**Films with (110) faces: surface energy, band gap and electron affinity**

The table below lists 8 films with (110) faces. For each crystal it gives the surface energy, band gap and electron affinity. All values were calculated with PBE in Quantum ESPRESSO.

```
crystal	crystal structure	film	surface energy (J/m²)	band gap (eV)	electron affinity (eV)
CsI(110)	rock salt	8.3 Å	0.1	3.21	1.8
KI(110)	CsCl type	15.4 Å	0.1	3.04	2.0
TiO2(110)	C2/m	10.7 Å	0.6	2.78	4.5
MgO(110)	rock salt	18.0 Å	2.1	2.14	2.5
LiAgF2(110)	Pmn2_1	8.5 Å	0.2	1.75	4.7
CaSe(110)	rock salt	10.5 Å	0.8	1.71	2.6
GeO2(110)	rutile	12.7 Å	0.8	1.33	6.5
GaCuSe2(110)	I-42d	8.1 Å	0.3	0.99	4.1
```

The band gap is largest for CsI(110). Its value is 3.21 eV. The band gap is smallest for GaCuSe2(110). Its value is 0.99 eV. Now compare the electron affinity with the band gap. Crystals with a larger electron affinity mostly have a smaller band gap. This is a tendency, not a strict rule.

The trend has exceptions, and TiO2(110) and CaSe(110) are one example. TiO2(110) has a larger electron affinity than CaSe(110) (4.5 eV versus 2.6 eV). Still, the band gap of TiO2(110) is larger (2.78 eV versus 1.71 eV). Here is one more case that does not follow the tendency. It concerns LiAgF2(110) and GaCuSe2(110). LiAgF2(110) has a larger electron affinity than GaCuSe2(110) (4.7 eV and 4.1 eV). But LiAgF2(110) has a larger band gap (1.75 eV and 0.99 eV).